Computed minimum optical phonon frequency, mean nearest-neighbour distance and maximum zone-centre phonon frequency without LO shift for crystals of three elements

We report here the minimum optical phonon frequency, mean nearest-neighbour distance and maximum zone-centre phonon frequency without LO shift of 9 crystals of three elements, as calculated at the rigid-ion Morse level in LAMMPS. Unlike the other columns, the mean atomic mass is obtained from the formula rather than from the calculations.

\begin{tabular}{lrrrrr}
\hline
crystal & structure & min. optical phonon at Γ (cm⁻¹) & mean nearest-neighbour distance (Å) & max. phonon at Γ, no LO shift (cm⁻¹) & mean atomic mass (u) \\
\hline
BaSrO2 & R-3m & 105 & 2.630 & 436.92 & 64.24 \\
ZnSnO3 & Amm2 & -57 & 1.915 & 813.35 & 46.42 \\
Ca3Zr2O7 & I4/mmm & -98 & 2.162 & 948.32 & 34.56 \\
TiGeO4 & Cmmm & 224 & 1.907 & 928.58 & 30.75 \\
MgCoO2 & Pmn2\_1 & 106 & 1.963 & 615.38 & 28.81 \\
SiGeO4 & I4\_1md & 186 & 1.831 & 1022.54 & 27.45 \\
CaTiO3 & cubic perovskite & 129 & 2.083 & 751.65 & 27.19 \\
Si2GeO6 & C222 & -60 & 1.615 & 1077.60 & 24.98 \\
LiAlO2 & P6\_3/mmc & -177 & 1.879 & 1147.01 & 16.48 \\
\hline
\end{tabular}

The maximum zone-centre phonon frequency without LO shift broadly decreases as the mean nearest-neighbour distance increases across the table. Ca3Zr2O7 and ZnSnO3 depart from this pattern: with 2.162 Å against 1.915 Å, Ca3Zr2O7 has the larger mean nearest-neighbour distance, yet its maximum zone-centre phonon frequency without LO shift of 948.32 cm⁻¹ is higher than the 813.35 cm⁻¹ found for ZnSnO3.

By convention, imaginary phonon frequencies are reported here as negative numbers, and their appearance signals that the structure is not stable in this form.